For 6 single layers we computed the effective hole mass and band gap at the PBE level in GPAW. The results are given in the following table. For the structures, we relied on a prior relaxation with PBE+D3(BJ).

```
crystal    hole mass (mₑ)  band gap (eV)
Ga2SeS                2.9           2.27
Ga2InSe2S             2.5           1.90
WSeS                  0.5           1.81
Ga2TeSe               0.2           1.27
Sb4Te3Se3             0.6           0.83
Hf3Se2S4              0.2           0.75
```

On the whole, the effective hole mass goes up with the band gap: where the band gap is larger, the effective hole mass is mostly larger too. One exception is WSeS compared with Sb4Te3Se3: WSeS has the larger band gap of the two (1.81 eV against 0.83 eV), yet its effective hole mass is smaller (0.5 mₑ against 0.6 mₑ).

The mean band gap is 1.81 eV for the group of 3 crystals that contain gallium, against 1.13 eV outside that group. The band gap is largest for Ga2SeS (2.27 eV) and smallest for Hf3Se2S4 (0.75 eV).